The table below lists volume per atom and density for 16 crystals that contain silicon. All values were calculated with PBE in CP2K 2026.2.

\begin{tabular}{lrrr}
\hline
crystal & structure & volume per atom (Å³) & density (g/cm³) \\
\hline
TiNiMo2Si4 & Pm & 13.82 & 6.170 \\
FeSi2 & fluorite & 13.06 & 4.749 \\
Pt3RuSi2Ge2 & Pm & 15.78 & 11.679 \\
TaSiGe & F222 & 15.73 & 9.914 \\
Si4GeSn3 & Pm & 26.64 & 4.216 \\
HfSiC2 & R3m & 13.22 & 7.242 \\
VW2Si5Ge & I4mm & 13.73 & 8.491 \\
TiNbSi2 & Cmmm & 15.40 & 5.310 \\
Ti2V2Si3Ge & Pmm2 & 14.32 & 5.140 \\
CoNi3Si4 & R3 & 11.32 & 6.370 \\
TiSiGe2 & P-4m2 & 23.90 & 3.843 \\
Ge2SiN4 & Pm & 12.06 & 4.512 \\
Ti2NiMoSi4 & Pm & 14.36 & 5.244 \\
NbWSi2Ge2 & Cmmm & 15.13 & 8.745 \\
Ni2Pd2Si3Ge & Pm & 14.12 & 7.161 \\
Si2Ge3Pb & Cm & 25.35 & 5.254 \\
\hline
\end{tabular}

The volume per atom of Si4GeSn3 is the largest in the set (26.64 Å³). The volume per atom of CoNi3Si4 is the smallest (11.32 Å³). There is no clear trend between the volume per atom and the density here. Mean atomic mass in u, divided by volume per atom in Å³, times 1.6605, gives the density in g/cm³. The 10 crystals that contain germanium have a mean volume per atom of 17.68 Å³. The others average 13.53 Å³. Compare TiNbSi2 and NbWSi2Ge2. Volume per atom: 15.40 Å³ and 15.13 Å³, almost equal. Density: 5.310 g/cm³ and 8.745 g/cm³, clearly apart. With PBE, volumes are usually a little larger than measured. This makes the densities a little too low.